Below are 6 point defects in crystals that contain sulfur, each with its change in volume per atom, density of states near the Fermi level and distance to the site's neighbours as calculated with PBE+D3(BJ) in GPAW.

```
crystal,crystal structure,defect,change in volume (%),DOS within 0.4 eV of the Fermi level (states/eV per atom),mean distance to neighbours (Å)
TaNbW2S8,Pmm2,12.5% Bi,4.24,0.4,3.014
NbWS4,P-6m2,"V-doped, cell of 24 atoms",-1.31,0.3,2.378
TaNbS4,P6_3/mmc,12.5% As,1.60,0.5,2.677
NbMoSe3S,P3m1,"As-doped, cell of 36 atoms",0.08,0.4,2.571
WMoTe2S2,Pm,25% Sb,1.21,0.4,2.729
VWS4,P-6m2,25% As,1.52,0.4,2.651
```

Crystals with a larger change in volume per atom mostly have a larger distance to the site's neighbours too. WMoTe2S2 with 25% Sb and TaNbS4 with 12.5% As are one counterexample. The change in volume per atom of TaNbS4 with 12.5% As (1.60 %) is larger than that of WMoTe2S2 with 25% Sb (1.21 %), but the distance to the site's neighbours of TaNbS4 with 12.5% As (2.677 Å) is smaller than that of WMoTe2S2 with 25% Sb (2.729 Å). The distance to the site's neighbours ranges from 2.378 Å for V-doped NbWS4 up to 3.014 Å for TaNbW2S8 with 12.5% Bi.